### Calculated maximum atomic spin moment and surface energy for films with (110) faces

I ran PBE calculations in CP2K for 6 films with (110) faces. The table gives their maximum atomic spin moment and surface energy.

```json
[
  {"crystal": "MoSO(110)", "crystal structure": "half-Heusler", "film": "7.8 Å", "max. spin moment of an atom (μB)": 1.12, "surface energy (J/m²)": -0.478},
  {"crystal": "HfCo(110)", "crystal structure": "CsCl type", "film": "13.4 Å", "max. spin moment of an atom (μB)": 1.03, "surface energy (J/m²)": 1.857},
  {"crystal": "Co2Pd(110)", "crystal structure": "I4/mmm", "film": "7.5 Å", "max. spin moment of an atom (μB)": 2.01, "surface energy (J/m²)": 1.976},
  {"crystal": "Fe2CoCu(110)", "crystal structure": "Pmmm", "film": "6.2 Å", "max. spin moment of an atom (μB)": 2.90, "surface energy (J/m²)": 1.992},
  {"crystal": "Fe2CoPd(110)", "crystal structure": "P4/mmm", "film": "7.8 Å", "max. spin moment of an atom (μB)": 3.17, "surface energy (J/m²)": 2.021},
  {"crystal": "AlFe3(110)", "crystal structure": "Fm-3m", "film": "8.1 Å", "max. spin moment of an atom (μB)": 2.69, "surface energy (J/m²)": 2.072}
]
```

The maximum atomic spin moment of Fe2CoPd(110) is the largest here, 3.17 μB. The maximum atomic spin moment of HfCo(110) is the smallest, 1.03 μB. Crystals with a larger maximum atomic spin moment mostly have a higher surface energy as well. It is a tendency, not a strict rule. Against this, MoSO(110) has a larger maximum atomic spin moment than HfCo(110) (1.12 μB against 1.03 μB). Its surface energy, -0.478 J/m², is lower than that of HfCo(110), 1.857 J/m².